**Crystals that contain germanium: mean nearest-neighbour distance, minimum optical phonon frequency and Young's modulus**

Using UPET at the PET-MAD-S 1.6 level, we calculated the mean nearest-neighbour distance, minimum optical phonon frequency and Young's modulus of 18 crystals that contain germanium. The values are listed below.

```
crystal,structure,mean nearest-neighbour distance (Å),min. optical phonon at Γ (cm⁻¹),Young's modulus (GPa)
Zn2SiGeN4,Pc,1.8296,137,281
TaNbGe4,P2,2.6586,98,271
GeSn5N8,R-3m,2.0816,111,270
TiNbSi2Ge2,F222,2.5795,125,255
Si4GePbN8,Pm,1.7766,61,207
ZrHfSiGe,Pm,2.6198,99,192
Si11Ge,Cm,2.3581,101,135
Si7Ge,P-43m,2.3642,136,134
Hf4Si3Ge,P2/m,2.7019,-133,116
GeSn2N4,P2_1/m,1.9228,63,116
SiGe7,P3m1,2.4362,50,99
LiAlGeO4,I-4,1.7956,227,93
MoGeS4,Imma,2.4108,-81,86
Ge7Pb,Amm2,2.5055,32,72
GePb2C,Pmn2_1,2.4158,36,71
Pd2Pt4Ge3,Amm2,2.5033,39,56
GeSn2Pb,P-4m2,2.7530,36,48
Ta3SiGe4,P-43m,2.4599,23,6
```

If the crystals are compared in pairs, the one with the higher Young's modulus usually also has the higher minimum optical phonon frequency. TaNbGe4 and LiAlGeO4 go against this tendency. The Young's modulus is higher for TaNbGe4 (271 GPa) than for LiAlGeO4 (93 GPa), whereas the minimum optical phonon frequency of TaNbGe4, 98 cm⁻¹, is lower than that of LiAlGeO4, 227 cm⁻¹. Averaged over the 4 crystals that contain nitrogen, the Young's modulus is 218 GPa. The remaining crystals average 117 GPa. Any negative entries in the phonon table should be read as imaginary frequencies. Where one appears, the structure is not stable in the form given.